## Bulk modulus, formation energy, transverse speed of sound and band gap for a set of crystals of three elements

Consider 17 crystals of three elements. For each of them, bulk modulus, formation energy, transverse speed of sound and band gap were calculated with PBEsol, using VASP, and the results are collected in the table.

\begin{tabular}{lrrrr}
\hline
crystal & bulk modulus (GPa) & formation energy (eV/atom) & transverse speed of sound (km/s) & band gap (eV) \\
\hline
TaCo6W (P4/mmm) & 290.75 & -0.1959 & 3.512 & 0.000 \\
ZnCdO2 (I4\_1/amd) & 160.32 & -1.1851 & 2.672 & 0.000 \\
Sr2PdSe3 (Immm) & 50.03 & -1.3687 & 2.039 & 0.000 \\
Ca3SnO (Pm-3m) & 59.97 & -1.7119 & 3.583 & 0.000 \\
NaCaO2 (P4/mmm) & 81.97 & -1.8454 & 3.424 & 0.000 \\
LuPtSb (half-Heusler) & 115.87 & -1.1789 & 2.128 & 0.000 \\
NbAl2Ir (P4/mmm) & 192.94 & -0.5129 & 2.843 & 0.000 \\
TiTa2B6 (R-3m) & 303.64 & -0.8800 & 4.987 & 0.000 \\
ZrFe2Sn (Heusler) & 189.66 & -0.3175 & 3.416 & 0.000 \\
NbRuP (half-Heusler) & 218.36 & -0.5941 & 3.095 & 0.172 \\
Pb3TeSe2 (P-3m1) & 50.49 & -0.4800 & 1.862 & 0.342 \\
Al5Sb4P (Imm2) & 58.35 & -0.1739 & 2.802 & 0.653 \\
Ga5InP6 (Pmm2) & 81.57 & -0.3583 & 3.365 & 1.337 \\
LiAg5I6 (P31m) & 28.39 & -0.5218 & 1.033 & 1.604 \\
LiInS2 (R-3m) & 53.89 & -0.9331 & 2.926 & 1.623 \\
Rb2PtCl4 (P4/mmm) & 12.85 & -1.3880 & 1.412 & 1.951 \\
MgZnS2 (P-4m2) & 67.64 & -1.1034 & 2.806 & 2.550 \\
\hline
\end{tabular}

Next, set bulk modulus against transverse speed of sound. On the whole, the crystals with a higher bulk modulus are those with a higher transverse speed of sound. Against the tendency, NbAl2Ir combines a higher bulk modulus than Ca3SnO (192.94 GPa against 59.97 GPa) with a transverse speed of sound that is lower (2.843 km/s against 3.583 km/s).